### Exercise: elastic constant C12, density, elastic constant C11 and elastic constant C33 for crystals of space group R3m

The elastic constant C12, density, elastic constant C11 and elastic constant C33 of 6 crystals of space group R3m were calculated with PBEsol. The program was CP2K. The results are in the table.

\begin{tabular}{lrrrr}
\hline
crystal & C12 (GPa) & density (g/cm³) & C11 (GPa) & C33 (GPa) \\
\hline
GaAlP2 & 52 & 3.199 & 158.91 & 166.83 \\
Al2BiP & 39 & 4.643 & 96.94 & 113.76 \\
SnPbPCl & 26 & 5.970 & 76.33 & 55.13 \\
Ge4Te3Se & 21 & 5.916 & 95.96 & 49.93 \\
SrSnPCl & 17 & 3.901 & 64.40 & 23.23 \\
RbBrO3 & 10 & 3.905 & 46.89 & 27.11 \\
\hline
\end{tabular}

SnPbPCl has the highest density in the table, 5.970 g/cm³. The lowest density belongs to GaAlP2, with 3.199 g/cm³. Sort the crystals by density. The elastic constant C11 then rises and falls without a clear trend.